Calculated volume per atom, minimum direct gap and density for crystals of space group Cm that contain oxygen

The table lists the volume per atom, minimum direct gap and density of 13 crystals of space group Cm that contain oxygen, calculated with PBE in CP2K 2026.2. Unlike the other columns, the mean atomic mass follows directly from the formula.

```
crystal,mean atomic mass (u),volume per atom (Å³),minimum direct gap (eV),density (g/cm³)
Bi3SbPClO4,87.91,19.552,0.974,7.47
ZrTa2HgO8,65.14,13.621,1.736,7.94
La3YO6,60.16,16.118,3.907,6.20
La2TaAsO8,55.14,13.236,2.386,6.92
Zn3SnO4,47.36,13.863,1.453,5.67
La2SiGeO7,44.59,15.696,4.230,4.72
MgZn3O4,35.56,12.442,1.216,4.75
Y2SiGeO7,35.50,13.880,4.365,4.25
NbVO5,31.98,13.724,2.023,3.87
Sc2SiGeO7,27.51,12.294,4.486,3.72
Al2SiGeO7,24.24,10.797,3.402,3.73
Si4SN4O,21.64,12.733,4.879,2.82
MgH4BrClO2,19.52,14.812,4.298,2.19
```

Crystals with a higher density mostly have a smaller minimum direct gap. Compare La3YO6 and NbVO5: the density is 6.20 g/cm³ against 3.87 g/cm³, the minimum direct gap 3.907 eV against 2.023 eV, so La3YO6 combines a higher density with a minimum direct gap that is larger. The minimum direct gap ranges from 0.974 eV for Bi3SbPClO4 to 4.879 eV for Si4SN4O. The minimum direct gap averages 4.272 eV over the 5 crystals that contain silicon and 2.249 eV over all others. La2SiGeO7 (4.72 g/cm³) and MgZn3O4 (4.75 g/cm³) nearly match in density. In minimum direct gap they differ clearly, 4.230 eV against 1.216 eV.